We calculated the formation energy and mean nearest-neighbour distance of 8 crystals that contain indium with PBE in VASP 6.6.1 and list the results below. The column of mean atomic mass is fixed by the composition and does not depend on the calculations.

```
crystal,structure,formation energy (eV/atom),mean atomic mass (u),mean nearest-neighbour distance (Å)
Al4Ga3InN8,P-4,-0.8346,34,1.9346
Al8InPb3,P-3m1,0.2359,79,2.9429
Ga3In3TeSe5,Pm,-0.3619,90,2.8476
InCu2Ag,P3m1,0.0602,87,2.6643
InSn2Sb,Heusler,0.1028,118,3.3169
InAg2Sb,Pmma,0.0349,113,2.8708
TaInO4,P-4m2,-2.2186,60,2.0400
Al2In2S3O3,R3,-1.2455,43,2.1720
```

Ordered by formation energy, the crystals fall roughly into the same order of mean nearest-neighbour distance. Compared with TaInO4, Al4Ga3InN8 has a higher formation energy (-0.8346 eV/atom against -2.2186 eV/atom) but a smaller mean nearest-neighbour distance (1.9346 Å against 2.0400 Å), contrary to the trend.